Computed effective electron mass, effective hole mass and minimum direct gap for crystals of three elements

We ran TPSS in VASP on 18 crystals of three elements. What came out is the effective electron mass, effective hole mass and minimum direct gap you see in the table. Before these runs, the structures had already been relaxed, using PBEsol. The mean atomic mass is here for reference. It's fixed by the formula, not computed.

| crystal | electron mass (mₑ) | mean atomic mass (u) | hole mass (mₑ) | minimum direct gap (eV) |
|---|---|---|---|---|
| LuPO4 (P6_222) | 0.47 | 44.99 | 4.0 | 5.6 |
| MgMoO4 (I4_1/amd) | 1.56 | 30.71 | 3.8 | 3.8 |
| LaBi3O8 (Cm) | 1.99 | 74.49 | 2.8 | 1.3 |
| Cs4ZnCl6 (Im-3m) | 0.52 | 73.61 | 2.8 | 4.5 |
| Al3InO6 (R3) | 0.35 | 29.18 | 2.0 | 3.9 |
| AgBiO2 (C2/m) | 0.37 | 87.21 | 1.6 | 1.9 |
| MgSnO2 (P2_1/m) | 0.64 | 43.75 | 1.2 | 2.5 |
| Li3BiO4 (Pmn2_1) | 0.51 | 36.72 | 1.1 | 1.5 |
| Mg3Sn2O5 (I4/mmm) | 0.29 | 39.03 | 0.9 | 1.3 |
| Zr3Hf2O10 (R-3m) | 0.88 | 52.71 | 0.7 | 3.8 |
| Si4SnC5 (P3m1) | 0.40 | 29.11 | 0.6 | 2.5 |
| GeTeO4 (Cmmm) | 0.84 | 44.04 | 0.6 | 1.7 |
| GaAlP2 (P3m1) | 0.28 | 39.66 | 0.3 | 1.8 |
| Al3As2P (P3m1) | 0.32 | 43.63 | 0.3 | 2.5 |
| ZnCdSe2 (P3m1) | 0.09 | 83.93 | 0.3 | 1.0 |
| Zn3CdO4 (Amm2) | 0.11 | 46.57 | 0.3 | 0.4 |
| GaB3P4 (P-43m) | 0.24 | 28.26 | 0.2 | 0.4 |
| ZnCdTe2 (P3m1) | 0.10 | 108.25 | 0.2 | 1.0 |

Put the effective electron mass next to the effective hole mass. Mostly, when one goes up, so does the other. The trend isn't perfect. Compare GeTeO4 with Al3InO6. Effective electron mass: 0.84 mₑ and 0.35 mₑ. Effective hole mass: 0.6 mₑ and 2.0 mₑ. So GeTeO4 has the larger effective electron mass, but its effective hole mass is smaller. The effective electron mass of Cs4ZnCl6 is 0.52 mₑ. For Li3BiO4 it's 0.51 mₑ. Almost the same. But the effective hole mass is 2.8 mₑ for one and 1.1 mₑ for the other.